# Band gap, mean nearest-neighbour distance and formation energy for a set of crystals that contain calcium

The following table presents calculated values of the band gap, mean nearest-neighbour distance and formation energy for 12 crystals that contain calcium. The calculations were performed in VASP 6.6.1 with r2SCAN. Unlike the other columns, the mean atomic mass is not calculated but is determined by the formula alone.

| crystal | structure | band gap (eV) | mean nearest-neighbour distance (Å) | mean atomic mass (u) | formation energy (eV/atom) |
|---|---|---|---|---|---|
| CaSi2 | R-3m | 0.0 | 2.640 | 32 | -0.42 |
| CaCdGe | P-62m | 0.0 | 2.885 | 75 | -0.57 |
| CaIn2 | cubic Laves | 0.0 | 3.235 | 90 | -0.47 |
| CaYFe2O5 | P4/mmm | 0.0 | 2.081 | 36 | -2.48 |
| CaNiO2 | P4/mmm | 0.0 | 2.030 | 33 | -2.11 |
| Ca3Hf3Sn2C2 | P-4m2 | 0.0 | 2.497 | 92 | -0.43 |
| Ca2Ge | Pnma | 0.6 | 3.032 | 51 | -0.72 |
| Ca3AsBr3 | Pm-3m | 2.0 | 2.964 | 62 | -2.13 |
| SrCaSn2O6 | Pmma | 2.7 | 2.128 | 46 | -2.50 |
| CaTiO3 | I4/mcm | 2.7 | 2.046 | 27 | -3.47 |
| BaCaZr2O6 | Cmmm | 3.7 | 2.205 | 46 | -3.57 |
| CaMgC2O6 | R-3 | 5.8 | 1.478 | 18 | -2.36 |

The largest mean nearest-neighbour distance in the table belongs to CaIn2, at 3.235 Å, while the smallest is that of CaMgC2O6, at 1.478 Å. Crystals with a higher mean atomic mass tend to have a larger mean nearest-neighbour distance as well, although the relation is not strict. Compared with Ca2Ge, Ca3Hf3Sn2C2 has the higher mean atomic mass (92 u against 51 u) and nevertheless the smaller mean nearest-neighbour distance (2.497 Å against 3.032 Å), contrary to the tendency. The same irregularity appears for SrCaSn2O6 relative to CaSi2. Here SrCaSn2O6 has the higher mean atomic mass of the two, with 46 u against 32 u, and yet its mean nearest-neighbour distance is smaller, amounting to 2.128 Å as against 2.640 Å for CaSi2.